Point defects in crystals that contain germanium: maximum atomic spin moment and gap between filled and empty levels

The 13 point defects in crystals that contain germanium in the table are listed with their maximum atomic spin moment and gap between filled and empty levels. These were obtained from calculations with r2SCAN in VASP 6.6.1. Before these calculations, the structures were relaxed with LDA.

```
crystal     crystal structure                                               defect  max. spin moment of an atom (μB)  gap between filled and empty levels (eV)
GeO2                   P3_221                         Ge vacancy, cell of 26 atoms                             0.887                                       1.1
Si2GeN4                P2_1/m                            O-doped, cell of 28 atoms                             0.364                                       0.9
SiGeN2O                    Cm  N vacancy (next to 2 Ge and 1 Si), cell of 29 atoms                             0.202                                       0.8
Mg2TiGeO6                  R3                           Bi-doped, cell of 40 atoms                             0.179                                       0.6
Si5GeN8                   I-4                           Bi-doped, cell of 28 atoms                             0.154                                       0.2
Si3Ge3N8                   Pm     Si-on-N antisite (site 8 of 8), cell of 28 atoms                             0.177                                       0.0
Ge3N4                   Fd-3m                           Ga-doped, cell of 28 atoms                             0.093                                       0.0
GeC7                    P-43m                           Ca-doped, cell of 64 atoms                             0.571                                       0.0
LuScTiGeO6                 R3                           Hf-doped, cell of 40 atoms                             0.232                                       0.0
ZrGeO4                  I-4m2                           Nb-doped, cell of 30 atoms                             0.714                                       0.0
SiGeSnN4               P2_1/m                         Ge vacancy, cell of 27 atoms                             0.701                                       0.0
SiGeSn2O8                Cmm2           Sn vacancy (site 1 of 2), cell of 23 atoms                             0.501                                       0.0
SiGeO4                     Pc                           Ga-doped, cell of 24 atoms                             0.200                                       0.0
```

The largest maximum atomic spin moment belongs to the Ge vacancy in GeO2 (0.887 μB), the smallest maximum atomic spin moment to Ga-doped Ge3N4 (0.093 μB). No clear connection between the gap between filled and empty levels and the maximum atomic spin moment can be seen here.